**Computed lattice parameter c and density for crystals of space group P-4 that contain selenium**

The following table gives calculated lattice parameter c and density for 8 crystals of space group P-4 that contain selenium. The calculations used PBEsol and were carried out in GPAW.

| crystal | c (Å) | density (g/cm³) |
|---|---|---|
| Hf3SnSe8 | 10.6245 | 5.8 |
| ZnHgSiSe2S2 | 11.3285 | 5.4 |
| InCuSeS | 11.3396 | 5.4 |
| GaAgSeS | 10.8656 | 5.3 |
| Ge3SnSe8 | 9.8758 | 4.8 |
| Ti3SnSe8 | 10.2778 | 4.5 |
| Si3SnSe8 | 9.4721 | 4.3 |
| Na6AsPSe8 | 7.2897 | 3.8 |

The density spans a range from 3.8 g/cm³ for Na6AsPSe8 up to 5.8 g/cm³ for Hf3SnSe8. The table shows a positive tendency between lattice parameter c and density. A larger lattice parameter c mostly comes with a higher density. When ZnHgSiSe2S2 and Hf3SnSe8 are compared, the tendency is reversed: ZnHgSiSe2S2 has the larger lattice parameter c, 11.3285 Å against 10.6245 Å, yet its density is lower, 5.4 g/cm³ against 5.8 g/cm³. For the 3 crystals that contain sulfur, the mean density comes to 5.4 g/cm³. For all others it comes to 4.6 g/cm³.